**Crystals that contain tantalum, with calculated density of states near the Fermi level and Fermi velocity**

Calculated data: density of states near the Fermi level and Fermi velocity of 10 crystals that contain tantalum. Method: vdW-DF-C09. Program: SIESTA.

| crystal | DOS within 0.2 eV of the Fermi level (states/eV per atom) | mean Fermi velocity (×10⁵ m/s) |
|---|---|---|
| Ta2RuRe (Heusler) | 0.66 | 4.62 |
| TaAl3 (I4/mmm) | 0.15 | 3.44 |
| TaNbN2 (P-6m2) | 0.08 | 4.55 |
| TaAlRu2 (P4/mmm) | 0.23 | 4.70 |
| TaP (WC type) | 0.15 | 3.64 |
| TaIr3 (Cu3Au type) | 0.37 | 6.13 |
| TaS2 (CdI2 type) | 0.48 | 5.46 |
| TaC (zinc blende) | 0.36 | 6.93 |
| TaNbP2 (P-6m2) | 0.18 | 3.50 |
| TaAgP2 (R-3m) | 0.34 | 4.05 |

The highest density of states near the Fermi level is that of Ta2RuRe, at 0.66 states/eV per atom. The lowest density of states near the Fermi level is that of TaNbN2, at 0.08 states/eV per atom. Fermi velocity and density of states near the Fermi level tend to rise together. Where the Fermi velocity is higher, the density of states near the Fermi level is mostly higher. Compare TaNbN2 with TaNbP2. TaNbN2 has the higher Fermi velocity (4.55 ×10⁵ m/s against 3.50 ×10⁵ m/s), but its density of states near the Fermi level is lower (0.08 states/eV per atom against 0.18 states/eV per atom). A further case runs against the trend. TaC has a higher Fermi velocity than Ta2RuRe (6.93 ×10⁵ m/s and 4.62 ×10⁵ m/s). Even so, the density of states near the Fermi level of TaC is lower than that of Ta2RuRe (0.36 states/eV per atom and 0.66 states/eV per atom). Compare Ta2RuRe with TaAlRu2. Fermi velocity: 4.62 ×10⁵ m/s and 4.70 ×10⁵ m/s, nearly the same. Density of states near the Fermi level: 0.66 states/eV per atom and 0.23 states/eV per atom, clearly different.